We start with 20 crystals that contain lithium. Their maximum atomic spin moments were calculated with r2SCAN in VASP 6.6.1, and the table shows the results. The structures themselves come from an earlier relaxation with PBE+U, not from the method used for the properties. The mean atomic mass was not obtained from the calculations but simply worked out from each formula.

| crystal | max. spin moment of an atom (μB) | mean atomic mass (u) |
|---|---|---|
| Li2MnCu3F8 (R-3m) | 4.61 | 29.39 |
| LiFeF4 (P2_1/c) | 4.27 | 23.13 |
| SrLiMn2F8 (I422) | 4.21 | 29.70 |
| LiFe2IO6 (P-31m) | 4.02 | 34.15 |
| Li3TiFe4O8 (P-1) | 3.86 | 26.25 |
| Li3Mn2CoO6 (P1) | 3.69 | 23.80 |
| Li2CdFeO3 (P4_2/mnm) | 3.64 | 32.88 |
| LiFe2BiO4 (P4/nmm) | 3.59 | 48.95 |
| Li4Sc3Mn3O12 (F222) | 3.46 | 23.61 |
| LiCrCu2F7 (C2/c) | 2.89 | 29.00 |
| Li5CrF8 (R-3m) | 2.87 | 17.05 |
| LiCrCuF6 (P4_2nm) | 2.85 | 26.27 |
| Na2LiCr6O13 (C2/m) | 2.50 | 26.04 |
| LiCrOF3 (P2_1) | 2.26 | 21.99 |
| Li2VOF3 (P4_1) | 1.90 | 19.69 |
| LiZr2NiF11 (C2/m) | 1.79 | 30.47 |
| LiNi2Cu3F12 (Cmmm) | 1.72 | 30.16 |
| Li3Ni4O4F3 (I4/mmm) | 1.61 | 26.90 |
| Li3Co3RuO8 (R-3m) | 1.49 | 28.45 |
| SrLiV2F11 (I4/m) | 1.01 | 27.03 |

- The maximum atomic spin moment ranges from 1.01 μB for SrLiV2F11 up to 4.61 μB for Li2MnCu3F8.
- There is no obvious tendency connecting maximum atomic spin moment and mean atomic mass in this table, so one cannot be used to guess the other.
- Taking the mean maximum atomic spin moment of the 3 crystals that contain nickel gives 1.71 μB, and the same mean for all the others gives 3.12 μB.